This table collects the elastic constant C12, shear modulus and lattice parameter a of 13 crystals of the CsCl type. The values come from MACE-MPA-0 calculations carried out in MACE.

| crystal | C12 (GPa) | shear modulus (GPa) | a (Å) |
|---|---|---|---|
| LiPb | 24 | 15 | 3.58 |
| LiPt | 86 | 49 | 2.95 |
| ScCu | 54 | 42 | 3.26 |
| ZnAg | 85 | 20 | 3.18 |
| ZnAu | 118 | 15 | 3.19 |
| FeCo | 162 | 112 | 2.86 |
| NbMo | 146 | 71 | 3.23 |
| LiMg | 20 | 15 | 3.44 |
| ZnCu | 107 | 34 | 2.96 |
| RuGe | 167 | 85 | 3.02 |
| GaRu | 130 | 87 | 3.04 |
| TaW | 207 | 94 | 3.25 |
| TiCu | 113 | 24 | 3.08 |

The series ZnCu 34 GPa, ZnAg 20 GPa, ZnAu 15 GPa shows a steady decline in shear modulus down the group. A higher elastic constant C12 generally goes with a higher shear modulus. The trend does not hold for ZnAu against ScCu. Although ZnAu has a higher elastic constant C12, 118 GPa compared with 54 GPa, its shear modulus of 15 GPa is lower than the 42 GPa of ScCu.